# Table of density and volume per atom: crystals of space group I4/mmm

Below are calculated values of the density and volume per atom for 15 crystals of space group I4/mmm. The method throughout was r2SCAN+rVV10, run in the unnamed code. The mean atomic mass is not a calculated result. It follows directly from the formula.

| crystal | density (g/cm³) | mean atomic mass (u) | volume per atom (Å³) |
|---|---|---|---|
| K2Na2I2O | 3.1 | 56.28 | 30.0 |
| ZnPb2Br6 | 6.3 | 106.58 | 28.0 |
| Ca4Sb2O | 3.9 | 59.98 | 25.2 |
| Ge3TeS2 | 5.2 | 68.27 | 21.9 |
| In8CoCuPd2 | 8.4 | 104.49 | 20.6 |
| Na2Li4MnCl8 | 2.3 | 27.49 | 19.6 |
| Bi2SeO2 | 9.6 | 105.79 | 18.3 |
| Sr2Ti2As2OF2 | 5.0 | 52.76 | 17.4 |
| YRh2Ge2 | 8.5 | 88.00 | 17.2 |
| MnIn2F4 | 5.1 | 51.51 | 16.9 |
| CeCo2Si2 | 7.0 | 62.83 | 14.8 |
| YNi2Si2 | 5.9 | 52.49 | 14.7 |
| Sc2AlC2 | 3.4 | 28.18 | 13.7 |
| Ba2SrCaTi4O12 | 5.4 | 39.29 | 12.1 |
| Ca4TaNbAl2O12 | 4.9 | 34.01 | 11.5 |

Taken across the table, the crystals with the higher density mostly show the higher mean atomic mass too. Ba2SrCaTi4O12 goes against this: its density is higher than that of Ca4Sb2O (5.4 g/cm³ against 3.9 g/cm³), yet its mean atomic mass is lower (39.29 u against 59.98 u). Although the atoms of Ca4Sb2O are heavier than those of Ba2SrCaTi4O12, Ca4Sb2O comes out less dense. The reason is volume per atom: 25.2 Å³ against 12.1 Å³.